# Net spin moments per atom of crystals that contain tellurium

Tabulated are calculated net spin moments per atom (PBE, FLEUR MaX-R8.1) for 9 crystals that contain tellurium. The mean atomic mass requires no calculation beyond the formula.

| crystal | structure | mean atomic mass (u) | net moment per atom (μB) |
|---|---|---|---|
| NaCrTeS4 | P2/m | 47 | 0.4 |
| Mn2TeS | P-6m2 | 67 | 0.0 |
| CaOsTeO2 | P4/mmm | 78 | 0.0 |
| Cr5Te8 | P-3m1 | 99 | 1.1 |
| MnTe2 | Fd-3m | 103 | 1.0 |
| MnCdTe2 | P3m1 | 106 | 1.2 |
| MnCdTe2 | R3m | 106 | 1.2 |
| NdSbTe | P4/nmm | 131 | 1.0 |
| EuTe | rock salt | 140 | 3.5 |

A higher mean atomic mass tends to go with a larger net spin moment per atom. Compared with NaCrTeS4, CaOsTeO2 has a higher mean atomic mass, 78 u against 47 u, but a smaller net spin moment per atom, 0.0 μB against 0.4 μB.